**Table of formation energy, density and mean nearest-neighbour distance for crystals that contain oxygen**

What follows are calculated formation energy, density and mean nearest-neighbour distance for 9 crystals that contain oxygen. I did the calculations in SevenNet at the SevenNet-l3i5 level. I added the mean atomic mass for comparison, but it comes straight from the formula rather than from the calculations.

| crystal | mean atomic mass (u) | formation energy (eV/atom) | density (g/cm³) | mean nearest-neighbour distance (Å) |
|---|---|---|---|---|
| Sc4Se2SO3 (C2) | 41.78 | -2.398 | 4.1 | 2.2612 |
| Zn5Cd3O8 (Pm) | 49.51 | -1.231 | 5.9 | 2.0320 |
| LiTaO3 (Cmcm) | 47.18 | -2.565 | 5.3 | 1.9226 |
| LiTi2BiO6 (R3) | 40.76 | -2.436 | 5.7 | 1.9486 |
| Ba2ClOF (Cmme) | 69.02 | -2.958 | 4.2 | 2.7353 |
| BaTiAl2O6 (P4/mmm) | 33.52 | -2.532 | 5.3 | 1.9905 |
| GeSnO4 (P2_12_12) | 42.56 | -1.555 | 6.4 | 1.9457 |
| TiSi3O8 (C2) | 21.68 | -2.842 | 2.0 | 1.6432 |
| BaSr3Sn2O8 (Cm) | 54.69 | -2.365 | 5.7 | 2.1985 |

Where the density is higher, the formation energy is mostly higher as well. I'd point out LiTaO3 and Sc4Se2SO3 as a counterexample. LiTaO3 has a density of 5.3 g/cm³ and Sc4Se2SO3 one of 4.1 g/cm³, while their formation energies are -2.565 eV/atom and -2.398 eV/atom, so the formation energy of LiTaO3 is lower. The density ranges from 2.0 g/cm³ for TiSi3O8 up to 6.4 g/cm³ for GeSnO4.